For 16 crystals of space group Cmmm, VASP calculations at the PBE level give the shear modulus and formation energy shown below. Such calculations say nothing about whether every one of these crystals can be made, and some have been described only on paper.

| crystal | shear modulus (GPa) | formation energy (eV/atom) |
|---|---|---|
| LaTaO4 | 56.00 | −3.034 |
| ZrSiO4 | 120.99 | −2.830 |
| HfSnO4 | 94.35 | −2.591 |
| VAlO4 | 114.57 | −2.519 |
| Si3GeO8 | 178.15 | −2.348 |
| TaSbO4 | 62.78 | −2.056 |
| Si2GeSnO8 | 136.69 | −2.024 |
| VGaO4 | 90.53 | −1.995 |
| ScTaN2O | 37.59 | −1.904 |
| YSc2AlN4 | 122.73 | −1.562 |
| Cs4HI2F | 4.69 | −1.464 |
| YAl3N4 | 136.72 | −1.114 |
| MgZnSe2 | 12.75 | −0.937 |
| HfTaNb2C4 | 205.57 | −0.743 |
| Hf2AlGa | 58.69 | −0.364 |
| TaCr | 74.47 | 0.151 |

Here formation energy says little about shear modulus.